Table of surface energy, minimum direct gap and electron affinity for films with (0001) faces that contain oxygen

For 12 films with (0001) faces that contain oxygen I computed the surface energy, minimum direct gap and electron affinity using PBEsol as implemented in Quantum ESPRESSO. The values are collected below.

```
crystal,crystal structure,film,surface energy (J/m²),minimum direct gap (eV),electron affinity (eV)
TiZnO3(0001),R-3,4.6 Å,0.670,3.173,3.226
SnO2(0001),P3_121,6.3 Å,0.855,1.491,6.365
ScInO3(0001),R-3,14.4 Å,1.228,2.947,3.324
Y2O3(0001),R-3c,12.5 Å,1.522,2.402,1.146
InCu3O2(0001),R-3m,13.1 Å,0.098,0.235,4.069
LiNbO3(0001),R-3,9.4 Å,0.282,4.047,2.733
MgGeO3(0001),R-3,4.6 Å,1.044,3.487,1.710
Ga2O3(0001),R-3c,6.7 Å,1.019,3.205,4.056
Rh2O3(0001),R-3c,6.9 Å,1.505,0.332,4.631
La2O3(0001),P-3m1,12.1 Å,0.767,4.055,1.525
SiO2(0001),P3_221,10.9 Å,2.379,3.822,4.616
Sc2O3(0001),P-3m1,11.1 Å,0.609,4.012,3.153
```

In this set the surface energy is lowest for InCu3O2(0001) (0.098 J/m²) and highest for SiO2(0001) (2.379 J/m²). As far as I can tell, the surface energy and the minimum direct gap vary independently in this table.